For 11 point defects in crystals that contain gallium, the table gives the outward shift of the neighbours and maximum shift of a host atom as calculated in tblite at the GFN1-xTB level.

| crystal | crystal structure | defect | mean outward shift of neighbours (Å) | max. shift of a host atom (Å) |
|---|---|---|---|---|
| Ga4As3N | P-43m | Ga vacancy, cell of 31 atoms | 0.331 | 0.331 |
| GaAlAs2 | C2 | Ga-on-Al antisite (site 2 of 2), cell of 36 atoms | 0.069 | 0.071 |
| GaAs | NiAs type | Ga vacancy, cell of 35 atoms | 0.066 | 0.266 |
| AlGa2As2P | I-4m2 | P-on-Ga antisite, cell of 30 atoms | 0.002 | 0.224 |
| Al3Ga2As5 | R3m | Al-on-Ga antisite (site 1 of 2), cell of 30 atoms | −0.065 | 0.068 |
| Al2GaAsP2 | Imm2 | Al-on-Ga antisite, cell of 30 atoms | −0.066 | 0.074 |
| Ga4SbAs3 | R3m | As-on-Sb antisite, cell of 32 atoms | −0.127 | 0.143 |
| Al6GaAs6P | Imm2 | Al vacancy (site 3 of 6), cell of 27 atoms | −0.133 | 0.170 |
| AlGa2As3 | Cm | Ga vacancy (site 1 of 2), −1.6% biaxial strain in the (10-10) plane, cell of 23 atoms | −0.148 | 0.163 |
| AlGa6As7 | R3m | Ga vacancy (site 2 of 6), cell of 41 atoms | −0.160 | 0.254 |
| Al2Ga4As3P3 | Cm | P vacancy (site 1 of 3), cell of 35 atoms | −0.181 | 0.627 |

Sorting the rows by maximum shift of a host atom leaves the outward shift of the neighbours without any recognisable pattern. Averaged over the 8 crystals that contain aluminium, the outward shift of the neighbours is −0.085 Å. For the rest it is 0.090 Å.